**Calculated Poisson's ratio and formation energy for crystals of two elements**

We take 10 crystals of two elements and compare their Poisson's ratio and formation energy, calculated with SevenNet-0 using SevenNet. Unlike the other columns, the mean atomic mass is fixed by the formula rather than calculated.

```json
[
  {"crystal": "MnZn4", "structure": "Im-3m", "Poisson's ratio": 0.3374, "formation energy (eV/atom)": 0.14, "mean atomic mass (u)": 63},
  {"crystal": "CuIr", "structure": "WC type", "Poisson's ratio": 0.3801, "formation energy (eV/atom)": 0.10, "mean atomic mass (u)": 128},
  {"crystal": "Co4Cu", "structure": "Cm", "Poisson's ratio": 0.3582, "formation energy (eV/atom)": 0.07, "mean atomic mass (u)": 60},
  {"crystal": "NiRh3", "structure": "Cu3Au type", "Poisson's ratio": 0.3691, "formation energy (eV/atom)": 0.04, "mean atomic mass (u)": 92},
  {"crystal": "Fe3Mo", "structure": "Fm-3m", "Poisson's ratio": 0.3739, "formation energy (eV/atom)": -0.01, "mean atomic mass (u)": 66},
  {"crystal": "WN", "structure": "WC type", "Poisson's ratio": 0.3869, "formation energy (eV/atom)": -0.21, "mean atomic mass (u)": 99},
  {"crystal": "WN", "structure": "wurtzite", "Poisson's ratio": 0.4333, "formation energy (eV/atom)": -0.22, "mean atomic mass (u)": 99},
  {"crystal": "BP", "structure": "zinc blende", "Poisson's ratio": 0.3333, "formation energy (eV/atom)": -0.45, "mean atomic mass (u)": 21},
  {"crystal": "YBi2", "structure": "Cmce", "Poisson's ratio": 0.3897, "formation energy (eV/atom)": -0.60, "mean atomic mass (u)": 169},
  {"crystal": "MgO", "structure": "zinc blende", "Poisson's ratio": 0.3196, "formation energy (eV/atom)": -2.63, "mean atomic mass (u)": 20}
]
```

The Poisson's ratio spans from MgO, at 0.3196, to WN (wurtzite), at 0.4333. Sort by Poisson's ratio and the mean atomic mass mostly climbs along, though a few crystals step out of line.

Compare WN (wurtzite) and CuIr. The Poisson's ratio of WN (wurtzite) is higher (0.4333 against 0.3801), but its mean atomic mass is lower (99 u against 128 u). Compare WN (WC type) and YBi2: the Poisson's ratio is almost equal (0.3869 against 0.3897), the mean atomic mass is not (99 u against 169 u).